**Calculated mean nearest-neighbour distance and band gap of crystals that contain arsenic**

Each of the 14 crystals that contain arsenic in the table was calculated with r2SCAN using the unnamed code, and the columns give their mean nearest-neighbour distance and band gap.

| crystal | structure | mean nearest-neighbour distance (Å) | band gap (eV) |
|---|---|---|---|
| In4SbAsP2 | R3m | 2.607 | 0.00 |
| In2B2SbAsN2 | R3m | 1.865 | 0.00 |
| GaAs | rock salt | 2.663 | 0.00 |
| Nb4As3P | Cm | 2.576 | 0.00 |
| Ga3InBAs5 | R3m | 2.364 | 0.00 |
| In2BSb2As | Imm2 | 2.409 | 0.00 |
| Sr3BiAs | Pm-3m | 3.168 | 0.21 |
| Ga2In2As3P | R3m | 2.493 | 0.39 |
| In6SbAsP4 | Cm | 2.585 | 0.45 |
| AlB3As4 | P-43m | 2.162 | 1.12 |
| Al2InAs3 | Imm2 | 2.481 | 1.63 |
| ZnAlAsS | R3m | 2.360 | 1.82 |
| Ac2AsH2Br | P-3m1 | 2.743 | 1.86 |
| ScGaAs2O8 | P-4 | 1.716 | 4.82 |

Between the mean nearest-neighbour distance and the band gap there is no clear relation in this table.